## Volume per atom, band gap and density of states near the Fermi level of crystals of space group P-1: Calculated Values

For 6 crystals of space group P-1, the volume per atom, band gap and density of states near the Fermi level were calculated with PBEsol using VASP 6.6.1, and the table gives the results. Unlike the other columns, the mean atomic mass follows directly from the formula.

```
crystal  volume per atom (Å³)  mean atomic mass (u)  band gap (eV)  DOS within 0.2 eV of the Fermi level (states/eV per atom)
ReSb4                   26.03                 134.7            0.0                                                        0.4
MgAl4                   17.29                  26.4            0.0                                                        0.4
HfPt8Mo                 15.34                 183.5            0.0                                                        1.0
AgSnF6                  15.02                  42.6            0.0                                                        0.6
CuIr                    13.56                 127.9            0.0                                                        1.3
KHg                     35.83                 119.8            0.0                                                        0.5
```

As the volume per atom increases, the density of states near the Fermi level mostly decreases. The tendency fails for KHg and MgAl4. Although KHg has the larger volume per atom, 35.83 Å³ against 17.29 Å³, its density of states near the Fermi level of 0.5 states/eV per atom is higher than the 0.4 states/eV per atom of MgAl4. KHg has the largest volume per atom, 35.83 Å³, while CuIr has the smallest, 13.56 Å³.